Below you will find 12 sheets that contain aluminium, each with its minimum direct gap and energy above the bulk as calculated in GPAW 26.7.0 with PBE+D3(BJ).

```
crystal             form  minimum direct gap (eV)  energy above the bulk (J/m²)
Al2SeS          2 layers                      2.5                         0.285
AlClO           3 layers                      6.0                         0.236
AlGaCl6     single layer                      3.9                         0.177
ScAlO3      single layer                      2.3                         0.957
Li3AlGa2S6  single layer                      2.8                         0.337
AlInS3      single layer                      2.1                         0.308
AlAuSe2         3 layers                      0.5                         0.429
NbAlAs2Br2  single layer                      0.8                         0.362
AlOF            3 layers                      5.6                         0.292
ZnAl2P2I2   single layer                      2.0                         0.334
AlGaIn2Se6      2 layers                      1.1                         0.305
AlAgCl4         3 layers                      3.1                         0.219
```

On the whole, the energy above the bulk goes down as the minimum direct gap goes up: where the minimum direct gap is larger, the energy above the bulk is mostly lower. Compare ScAlO3 with AlGaIn2Se6: the minimum direct gap is 2.3 eV for ScAlO3 and 1.1 eV for AlGaIn2Se6, so ScAlO3 has the larger minimum direct gap. Even so, its energy above the bulk of 0.957 J/m² is higher than the 0.305 J/m² of AlGaIn2Se6.

Another pair that does not fit is AlClO and AlGaCl6. Although AlClO has the larger minimum direct gap, at 6.0 eV versus 3.9 eV, its energy above the bulk is higher: 0.236 J/m² against 0.177 J/m² for AlGaCl6. ScAlO3 has the highest energy above the bulk in the table, at 0.957 J/m². The lowest energy above the bulk belongs to AlGaCl6, at 0.177 J/m².